**Films that contain carbon: electron affinity, ionisation energy and minimum direct gap**

The values in the following table are electron affinity, ionisation energy and minimum direct gap for 16 films that contain carbon, all computed with HSE06@PBE in GPAW 26.7.0. Before these calculations, all structures were relaxed with r2SCAN.

| crystal | crystal structure | film | electron affinity (eV) | ionisation energy (eV) | minimum direct gap (eV) |
|---|---|---|---|---|---|
| CsCSN(100) | Pnma | 4.1 Å | 1.4 | 6.576 | 5.2 |
| Cs2PtC2(11-20) | P-3m1 | 8.6 Å | 1.5 | 2.813 | 1.6 |
| KSeCN(010) | Pbcm | 6.7 Å | 1.7 | 6.353 | 4.7 |
| Rb2PdC2(11-20) | P-3m1 | 8.0 Å | 1.8 | 3.560 | 1.9 |
| MgAl2C2(10-11) | P-3m1 | 7.9 Å | 1.8 | 4.056 | 2.4 |
| LiC(100) | Immm | 7.3 Å | 2.1 | 6.879 | 4.9 |
| K2PtC2(11-20) | P-3m1 | 7.8 Å | 2.2 | 3.361 | 1.2 |
| MgCd2C3N6(010) | C2/m | 5.2 Å | 2.4 | 5.833 | 3.4 |
| Al2CO(11-20) | P-6m2 | 8.6 Å | 2.4 | 5.728 | 3.6 |
| SiC(110) | zinc blende | 9.2 Å, H-capped | 2.7 | 5.682 | 3.0 |
| K4HfCS6(010) | Imm2 | 11.3 Å | 2.7 | 5.540 | 2.9 |
| CO2(100) | P4_12_12 | 6.0 Å | 2.7 | 9.614 | 7.0 |
| LiHC2O2(010) | P-1 | 9.4 Å | 2.8 | 7.251 | 4.5 |
| HfSiC2(11-20) | P3m1 | 5.0 Å | 2.8 | 3.990 | 1.3 |
| CaC2(110) | I4/mmm | 16.2 Å | 3.1 | 5.809 | 2.9 |
| MgC2(001) | I4/mmm | 8.4 Å | 3.8 | 7.686 | 4.1 |

Crystals with a higher ionisation energy tend to have a larger minimum direct gap as well, though not in every case. The tendency does not hold for MgC2(001) and CsCSN(100). Although MgC2(001) has the higher ionisation energy, 7.686 eV compared with 6.576 eV, its minimum direct gap of 4.1 eV is smaller than the 5.2 eV of CsCSN(100). Averaged over the 3 crystals that contain oxygen, the minimum direct gap is 5.0 eV. For the rest it is 3.0 eV.